Listed here are 11 crystals of space group Pn-3m together with their bulk modulus, shear modulus, volume per atom and transverse speed of sound, which were computed with PET-OMAD-S using UPET 0.3.1.

```
crystal	bulk modulus (GPa)	shear modulus (GPa)	volume per atom (Å³)	transverse speed of sound (km/s)
Ni2SiGe3	120	35	14.622	2.25
Al3GaAu2	97	29	18.166	1.86
Ca3MgGe2	37	19	28.185	2.60
Ga3CdPt2	115	16	18.424	1.24
NaLi3S2	36	15	17.525	3.00
GaCd3Pt2	100	11	20.365	1.03
NaLi3Te2	27	10	25.209	1.74
KNa3O2	43	10	16.284	2.04
Na3LiTe2	21	8	29.724	1.65
Au2Se	70	7	27.689	0.88
Cu2O	124	4	12.568	0.79
```

There is a general tendency for the bulk modulus to be lower in crystals whose volume per atom is larger. This is not without exceptions. Ga3CdPt2, whose volume per atom of 18.424 Å³ is larger than that of KNa3O2 (16.284 Å³), has a bulk modulus of 115 GPa, which is higher than the 43 GPa of KNa3O2. Among the entries, Na3LiTe2 has the largest volume per atom at 29.724 Å³, while Cu2O has the smallest, at 12.568 Å³.